## Calculated outward shift of the neighbours and maximum gap near the Fermi level of point defects in crystals that contain selenium

For 15 point defects in crystals that contain selenium, the outward shift of the neighbours and maximum gap near the Fermi level were calculated in GPAW 26.7.0 with PBEsol, and the table collects the results.

```json
[
  {"crystal": "Ga6Te3SeS2", "crystal structure": "–", "defect": "Ga vacancy (next to 1 Ga and 3 Te), sheet, cell of 35 atoms", "mean outward shift of neighbours (Å)": -0.31, "max. gap near the Fermi level (eV)": 0.6},
  {"crystal": "GeSe", "crystal structure": "R3m", "defect": "Se vacancy, cell of 31 atoms", "mean outward shift of neighbours (Å)": -0.20, "max. gap near the Fermi level (eV)": 0.3},
  {"crystal": "ZnCdSe2", "crystal structure": "P-4m2", "defect": "Se vacancy, cell of 31 atoms", "mean outward shift of neighbours (Å)": -0.13, "max. gap near the Fermi level (eV)": 1.3},
  {"crystal": "GeSb2Te2Se2", "crystal structure": "–", "defect": "Ge-on-Se antisite (next to 3 Sb), sheet, cell of 28 atoms", "mean outward shift of neighbours (Å)": -0.13, "max. gap near the Fermi level (eV)": 0.5},
  {"crystal": "WMo2Se6", "crystal structure": "–", "defect": "Mo vacancy (site 1 of 2), sheet, cell of 26 atoms", "mean outward shift of neighbours (Å)": -0.09, "max. gap near the Fermi level (eV)": 0.7},
  {"crystal": "BiSb3Te5Se", "crystal structure": "–", "defect": "Te vacancy (site 2 of 5), sheet, cell of 19 atoms", "mean outward shift of neighbours (Å)": -0.07, "max. gap near the Fermi level (eV)": 0.3},
  {"crystal": "WTeSe", "crystal structure": "–", "defect": "W vacancy, sheet, cell of 35 atoms", "mean outward shift of neighbours (Å)": -0.05, "max. gap near the Fermi level (eV)": 0.6},
  {"crystal": "SrLi4Se2I2", "crystal structure": "P4/mmm", "defect": "I vacancy (8-fold site), cell of 35 atoms", "mean outward shift of neighbours (Å)": -0.04, "max. gap near the Fermi level (eV)": 1.6},
  {"crystal": "BiSb3Te2Se4", "crystal structure": "–", "defect": "Se vacancy (site 1 of 4), sheet, cell of 19 atoms", "mean outward shift of neighbours (Å)": -0.03, "max. gap near the Fermi level (eV)": 0.5},
  {"crystal": "WSeS", "crystal structure": "–", "defect": "W vacancy, sheet, cell of 35 atoms", "mean outward shift of neighbours (Å)": 0.01, "max. gap near the Fermi level (eV)": 0.8},
  {"crystal": "BeSe", "crystal structure": "zinc blende", "defect": "Be-on-Se antisite, cell of 54 atoms", "mean outward shift of neighbours (Å)": 0.05, "max. gap near the Fermi level (eV)": 1.0},
  {"crystal": "PtSeS", "crystal structure": "–", "defect": "S-on-Pt antisite, sheet, cell of 36 atoms", "mean outward shift of neighbours (Å)": 0.05, "max. gap near the Fermi level (eV)": 0.9},
  {"crystal": "SnSe2", "crystal structure": "–", "defect": "Sn-on-Se antisite, sheet, cell of 36 atoms", "mean outward shift of neighbours (Å)": 0.17, "max. gap near the Fermi level (eV)": 0.3},
  {"crystal": "Zn2GaCuSe4", "crystal structure": "I-42m", "defect": "Ga-on-Cu antisite, cell of 32 atoms", "mean outward shift of neighbours (Å)": 0.21, "max. gap near the Fermi level (eV)": 0.3},
  {"crystal": "Ga2TeSe", "crystal structure": "–", "defect": "Te-on-Ga antisite (next to 1 Ga and 3 Te), sheet, cell of 36 atoms", "mean outward shift of neighbours (Å)": 0.24, "max. gap near the Fermi level (eV)": 0.3}
]
```

The smallest outward shift of the neighbours in the table belonged to the Ga vacancy in Ga6Te3SeS2 (−0.31 Å), the largest to the Te-on-Ga antisite in Ga2TeSe (0.24 Å). No clear relation between outward shift of the neighbours and maximum gap near the Fermi level showed up in this table.